The density and refractive index of 18 crystals of three elements are given below. Each value is a calculated result. The calculations used PBE in VASP.

| crystal | density (g/cm³) | long-wavelength refractive index |
|---|---|---|
| Mg4Se3S (Pm-3m) | 3.78 | 2.499 |
| NaAgCl2 (R-3m) | 3.71 | 1.832 |
| MgCdTe2 (I-42d) | 4.61 | 2.608 |
| Mg2In2O5 (P6_3/mmc) | 4.94 | 2.015 |
| Li3VO4 (Pmn2_1) | 2.59 | 1.783 |
| Ba4SeS3 (Pm-3m) | 4.40 | 2.208 |
| GaAlN2 (Cm) | 4.63 | 2.271 |
| TiSiO4 (Pmma) | 1.86 | 1.629 |
| BaBrCl (P4/nmm) | 4.23 | 1.839 |
| TaAgO3 (cubic perovskite) | 8.77 | 2.567 |
| SrBe3O4 (P-62c) | 3.56 | 1.772 |
| Mg2SeS (P-4m2) | 2.66 | 2.084 |
| BPO4 (I-4) | 2.66 | 1.610 |
| Li2SnF6 (P-31m) | 4.03 | 1.492 |
| Mg4PdO6 (R-3c) | 4.06 | 2.326 |
| CsNaS (P4/nmm) | 3.34 | 1.962 |
| ZrPtGe (half-Heusler) | 9.99 | 4.221 |
| LiAg3Cl4 (P-43m) | 3.79 | 1.826 |

ZrPtGe has the highest refractive index in the table, at 4.221. Li2SnF6 has the lowest, at 1.492. Crystals with a higher density mostly have a higher refractive index as well. This is a tendency, not a strict rule. An exception: Li2SnF6 has a density of 4.03 g/cm³, above the 2.66 g/cm³ of Mg2SeS. Its refractive index, 1.492, is lower than the 2.084 of Mg2SeS.